A table of degree of spin polarisation near the Fermi level, net spin moment per atom and density of states near the Fermi level for crystals that contain silver

The table lists the degree of spin polarisation near the Fermi level, net spin moment per atom and density of states near the Fermi level of 14 crystals that contain silver, which I calculated with PBEsol in GPAW.

```
crystal     structure  degree of spin polarisation (%)  net moment per atom (μB)  DOS within 0.2 eV of the Fermi level (states/eV per atom)
Cs2MnAgF6       Fm-3m                           100.00                     0.400                                                      0.236
Rb2MnAgF6       Fm-3m                           100.00                     0.400                                                      0.210
FeAgO2           R-3m                            88.72                     0.264                                                      0.842
CoAg             Cmmm                            74.35                     0.852                                                      1.136
CoAg             P2/m                            71.80                     0.849                                                      1.074
CoAg3            Imm2                            69.59                     0.404                                                      1.020
Co2NiAg          P3m1                            68.50                     0.963                                                      1.060
InCo3CuAg        P3m1                            66.93                     0.611                                                      1.412
NiAg             P3m1                            65.85                     0.265                                                      1.107
Mn2AgPdAs2      P-4m2                            37.90                     1.325                                                      0.621
NiAgRh6         P-6m2                            26.88                     0.459                                                      1.630
TiCo2Ag          Pmm2                            24.42                     0.325                                                      0.944
MnGaAgPt        F-43m                            23.88                     0.980                                                      0.453
Ni2AgIr3         P3m1                            14.68                     0.260                                                      1.298
```

I find no clear link between the net spin moment per atom and the density of states near the Fermi level in this set.